The table below lists the work function and surface energy of 7 films that contain hydrogen, all calculated with r2SCAN in VASP 6.6.1.

| crystal | crystal structure | film | work function (eV) | surface energy (J/m²) |
|---|---|---|---|---|
| NiH(110) | rock salt | 11.7 Å | 4.43 | 1.77 |
| ZrH(101) | P4_2/mmc | 8.1 Å | 3.93 | 1.64 |
| TiH2(111) | fluorite | 12.6 Å | 4.08 | 1.35 |
| ScH2(110) | fluorite | 6.7 Å | 2.04 | 1.34 |
| ThPd2H2(11-20) | P6/mmm | 9.2 Å | 3.85 | 1.15 |
| SrGaSiH(11-20) | P3m1 | 6.2 Å | 3.93 | 0.93 |
| AcH2(111) | fluorite | 6.7 Å | 2.04 | 0.65 |

There is a clear tendency here: where the work function is larger, the surface energy is usually higher too. A departure from this is found for SrGaSiH(11-20) and ScH2(110). Although the work function of SrGaSiH(11-20) is larger (3.93 eV versus 2.04 eV), its surface energy is lower (0.93 J/m² versus 1.34 J/m²).